### Longitudinal speed of sound, elastic constant C11 and transverse speed of sound of crystals that contain gallium

The table lists longitudinal speed of sound, elastic constant C11 and transverse speed of sound for 9 crystals that contain gallium. All values were calculated with SevenNet-0 in SevenNet.

<table>
<tr><th>crystal</th><th>structure</th><th>longitudinal speed of sound (km/s)</th><th>C11 (GPa)</th><th>transverse speed of sound (km/s)</th></tr>
<tr><td>La2AlGaO6</td><td>R-3</td><td>6.336</td><td>279.0</td><td>3.387</td></tr>
<tr><td>BaAlGaH2O3</td><td>P-62c</td><td>5.200</td><td>125.0</td><td>2.683</td></tr>
<tr><td>Al3GaIn2P6</td><td>P31m</td><td>5.829</td><td>119.4</td><td>3.042</td></tr>
<tr><td>AlGa2P3</td><td>P3m1</td><td>5.730</td><td>117.1</td><td>2.881</td></tr>
<tr><td>Ga3AlN4</td><td>Pm-3m</td><td>8.158</td><td>340.2</td><td>4.071</td></tr>
<tr><td>Ga2CuPSe2</td><td>I-4m2</td><td>4.437</td><td>100.2</td><td>2.156</td></tr>
<tr><td>Ga2AsP</td><td>R3m</td><td>4.753</td><td>104.9</td><td>2.492</td></tr>
<tr><td>Al2GaSb3</td><td>P3m1</td><td>3.939</td><td>70.9</td><td>1.952</td></tr>
<tr><td>Mg6GaSn</td><td>P4/mmm</td><td>3.945</td><td>54.4</td><td>1.535</td></tr>
</table>

Compare the two ends. Ga3AlN4 shows the highest elastic constant C11, 340.2 GPa. Mg6GaSn shows the lowest elastic constant C11, 54.4 GPa. Look at elastic constant C11 and transverse speed of sound side by side. A higher elastic constant C11 usually comes with a higher transverse speed of sound. BaAlGaH2O3 goes against this. Its elastic constant C11 is higher than that of Al3GaIn2P6, 125.0 GPa against 119.4 GPa. Yet its transverse speed of sound is lower: 2.683 km/s against 3.042 km/s. Of the crystals listed, 6 contain aluminium. On average their elastic constant C11 is 175.3 GPa, against 86.5 GPa for the rest.